This entry covers 16 crystals that contain zinc. Their maximum zone-centre phonon frequency without LO shift, minimum optical phonon frequency and mean nearest-neighbour distance were calculated with PET-MAD-S 1.6, using UPET 0.3.1.

| crystal | structure | max. phonon at Γ, no LO shift (cm⁻¹) | min. optical phonon at Γ (cm⁻¹) | mean nearest-neighbour distance (Å) |
|---|---|---|---|---|
| LaZn3As2P | P-6m2 | 367 | 37.87 | 2.4257 |
| MgZnO2 | P-3m1 | 670 | 84.86 | 2.1104 |
| ZnCd4Te5 | R3m | 186 | 18.18 | 2.7778 |
| ZnO2 | Pa-3 | 880 | 129.22 | 1.6897 |
| Zn3Cd5Te8 | Cm | 183 | 25.08 | 2.7187 |
| ZnCd3Se4 | Cm | 209 | 34.06 | 2.5647 |
| ZnIrRuSn | P4mm | 223 | 101.81 | 2.6599 |
| Mg2Zn3CdTe6 | P3m1 | 295 | 20.35 | 2.6951 |
| Zn2AlCuS4 | I-42m | 422 | 80.71 | 2.2884 |
| Zn2Pb2TeSe2S | P3m1 | 275 | -48.18 | 2.6115 |
| SrZrZn6Ge3 | P-6 | 252 | 62.32 | 2.5783 |
| Zn2Al3InSe8 | C2 | 380 | 48.86 | 2.4254 |
| Zn3AlInO6 | R3m | 716 | 55.01 | 1.9761 |
| MgZn2Ag | Heusler | 250 | 117.04 | 2.7453 |
| ZnHgP | half-Heusler | 96 | 71.39 | 2.7074 |
| ZnSnO3 | R-3 | 632 | 121.26 | 2.0326 |

Sorting by maximum zone-centre phonon frequency without LO shift roughly sorts by mean nearest-neighbour distance in the opposite direction. The match is not exact. Compare Mg2Zn3CdTe6 with ZnCd3Se4. The maximum zone-centre phonon frequency without LO shift of Mg2Zn3CdTe6 is higher, at 295 cm⁻¹ versus 209 cm⁻¹. Its mean nearest-neighbour distance, at 2.6951 Å versus 2.5647 Å, is larger all the same. The highest maximum zone-centre phonon frequency without LO shift here is 880 cm⁻¹, for ZnO2. The lowest is 96 cm⁻¹, for ZnHgP.

Phonon frequencies with a minus sign are imaginary frequencies. The presence of an imaginary frequency indicates that the structure is not stable in its current form. Not every crystal here is known to be makeable. Some of them exist only as calculations.